### Effective hole mass and band gap in crystals that contain hafnium

Here we compare effective hole mass and band gap for 7 crystals that contain hafnium. The values come from calculations with LDA, run in SIESTA 5.4.2. The structures were relaxed beforehand with PBE+D3(BJ), a different method. Mean atomic mass needs no calculation. The formula alone gives it.

<table>
<tr><th>crystal</th><th>hole mass (mₑ)</th><th>band gap (eV)</th><th>mean atomic mass (u)</th></tr>
<tr><td>HfSnSe3S (P3m1)</td><td>0.56</td><td>0.410</td><td>94</td></tr>
<tr><td>Hf2SeS3 (Cm)</td><td>0.37</td><td>0.545</td><td>89</td></tr>
<tr><td>ZrHf4S10 (C2/m)</td><td>0.61</td><td>0.636</td><td>75</td></tr>
<tr><td>ZrHfSeS3 (P3m1)</td><td>0.28</td><td>0.380</td><td>74</td></tr>
<tr><td>ZrHf2S6 (C2/m)</td><td>0.61</td><td>0.620</td><td>71</td></tr>
<tr><td>ZrHfSeS5 (Pm)</td><td>0.59</td><td>0.550</td><td>64</td></tr>
<tr><td>ZrHfGe2O8 (Pmm2)</td><td>1.56</td><td>0.889</td><td>45</td></tr>
</table>

The largest band gap belongs to ZrHfGe2O8 (0.889 eV). The smallest band gap belongs to ZrHfSeS3 (0.380 eV). Effective hole mass and band gap tend to move together. Where the effective hole mass is larger, the band gap is mostly larger. One exception is HfSnSe3S compared with Hf2SeS3. The effective hole mass of HfSnSe3S is larger (0.56 mₑ against 0.37 mₑ). Its band gap, 0.410 eV, is still smaller than the 0.545 eV of Hf2SeS3.